# Computed surface energy, electron affinity and minimum direct gap of films that contain aluminium

The table lists surface energy, electron affinity and minimum direct gap for 10 films that contain aluminium. All values were calculated with LDA in Quantum ESPRESSO.

```
crystal           crystal structure    film  surface energy (J/m²)  electron affinity (eV)  minimum direct gap (eV)
YAlO3(11-20)                   P3m1   6.6 Å                    0.4                   1.762                     3.25
La2AlGaO6(11-20)                R-3   5.4 Å                    1.3                   2.892                     3.42
Li3AlGa2O6(100)                C2/m  12.9 Å                    1.9                   3.307                     2.20
Al2PN(11-20)                   P3m1   6.9 Å                    0.6                   3.944                     1.49
Al2Ga3P5(010)                    Cm   3.8 Å                    0.8                   4.044                     2.05
AlP(10-10)                 wurtzite   6.6 Å                    0.9                   4.192                     2.03
Al3GaAsP3(11-20)                R3m   9.7 Å                    1.0                   4.840                     1.17
AlGaO3(11-20)                   R3c   4.9 Å                    2.0                   4.978                     2.13
AlIn2As2P(010)                   Cm   6.2 Å                    0.8                   4.980                     0.86
Al2In2As3P(010)                  Cm   6.1 Å                    0.8                   5.041                     0.46
```

Where the electron affinity is larger, the minimum direct gap is usually smaller. One exception is AlGaO3(11-20). Its electron affinity of 4.978 eV exceeds the 3.944 eV of Al2PN(11-20). Its minimum direct gap, 2.13 eV, is nevertheless larger than the 1.49 eV of Al2PN(11-20). At 3.42 eV, La2AlGaO6(11-20) has the largest minimum direct gap in the table. At the other end stands Al2In2As3P(010), with 0.46 eV.